This table collects PBEsol results for the elastic constants C33 of 14 crystals that contain arsenic. I performed the calculations with GPAW. The mean atomic mass in the table is not a result of the calculations but follows directly from each formula.

```
crystal,mean atomic mass (u),C33 (GPa)
Na3AsSe4 (P-42_1c),57.47,35.08
MgZnAsI (P3m1),72.88,38.91
Na3AsS4 (P-42_1c),34.02,41.04
MgGeAs2 (I-42d),61.69,67.93
MgSnAs2 (I-42d),73.21,68.04
In2CdSiAs4 (I-42m),83.73,83.02
Ga5Sb4As (I-4),91.06,87.60
SrLiAs (P-6m2),56.49,89.62
Ga2CdSnAs4 (I-42m),83.78,90.70
Y4AsPSe3 (P-6m2),77.60,107.29
CaAlAsO (P6_3mc),39.50,107.76
Al2AsP (P-4m2),39.96,117.12
B4Sb2AsP (I-42m),49.08,245.96
MoAs (I4_1md),85.44,258.41
```

At the upper end of the elastic constant C33 values lies MoAs with 258.41 GPa. At the lower end lies Na3AsSe4 with 35.08 GPa. No consistent trend links the elastic constant C33 to the mean atomic mass among these crystals. A nearly identical elastic constant C33 (107.29 GPa for Y4AsPSe3, 107.76 GPa for CaAlAsO) does not imply a similar mean atomic mass: the values are 77.60 u and 39.50 u. The mean elastic constant C33 is 156.79 GPa for the 3 crystals that contain phosphorus and 88.01 GPa for those that do not. Calculations of this type leave open whether each crystal can be made. Several of them are known only on paper.